# Crystals that contain calcium and their calculated band gap and mean nearest-neighbour distance

The table below gives the band gap and mean nearest-neighbour distance of 9 crystals that contain calcium, as calculated with SCAN in VASP 6.6.1. The column of mean atomic mass is derived from the chemical formulae rather than from the calculations.

```
crystal             structure  mean atomic mass (u)  band gap (eV)  mean nearest-neighbour distance (Å)
CaNbAsO6                 P312                 33.77           2.68                                 1.92
Sr2CaO3                 P-3m1                 43.89           3.78                                 2.50
Sr2CaS3                 P-3m1                 51.92           2.85                                 2.94
CaGe2                  I4/mmm                 61.78           0.00                                 2.54
Sr2CaTe3                P-3m1                 99.69           2.06                                 3.28
Sr2CaSe3                P-3m1                 75.37           2.57                                 3.06
Ca2Mg4Se3S3              P2/c                 42.54           2.92                                 2.67
CaSnO3       cubic perovskite                 41.36           2.56                                 2.17
Ca2MgNi3H9              P-3m1                 19.31           0.00                                 1.84
```

Sr2CaO3 and CaGe2 have nearly the same mean nearest-neighbour distance (2.50 Å and 2.54 Å) but clearly different values of band gap (3.78 eV and 0.00 eV). No clear relation between the mean nearest-neighbour distance and the band gap can be discerned in this table. Of the crystals listed, 3 contain oxygen. Their mean band gap is 3.01 eV, compared with 1.73 eV for the others.